This entry records formation energy, density and volume per atom of 9 crystals that contain titanium. The values were calculated with PBE, using VASP. The mean atomic mass came from the formula, not from the calculations.

| crystal | structure | formation energy (eV/atom) | density (g/cm³) | volume per atom (Å³) | mean atomic mass (u) |
|---|---|---|---|---|---|
| TiCo2Hg | Heusler | 0.00 | 10.896 | 14.0 | 92 |
| Ti2PtIrSi4 | Pm | -0.53 | 8.443 | 14.6 | 74 |
| Ti4PdPt3Si8 | Pm | -0.49 | 7.276 | 15.8 | 69 |
| ZrHf2TiO8 | P2/m | -3.36 | 7.033 | 12.3 | 52 |
| TiIn | P4/mmm | -0.15 | 7.009 | 19.3 | 81 |
| Ti2Sb | I4/mmm | -0.47 | 6.336 | 19.0 | 72 |
| Ti6GaBSb | P-6 | -0.50 | 5.610 | 16.1 | 54 |
| Ti6CN5 | P-3m1 | -1.61 | 5.274 | 9.7 | 31 |
| Sc2TiN3 | Immm | -1.85 | 4.621 | 10.8 | 30 |

Where the volume per atom was larger, the formation energy was mostly higher too. Ti6GaBSb and TiCo2Hg did not fit the tendency. Ti6GaBSb had the larger volume per atom, 16.1 Å³ against 14.0 Å³, and still the lower formation energy, -0.50 eV/atom against 0.00 eV/atom. At the top of the range in volume per atom stood TiIn with 19.3 Å³, and at the bottom Ti6CN5 with 9.7 Å³.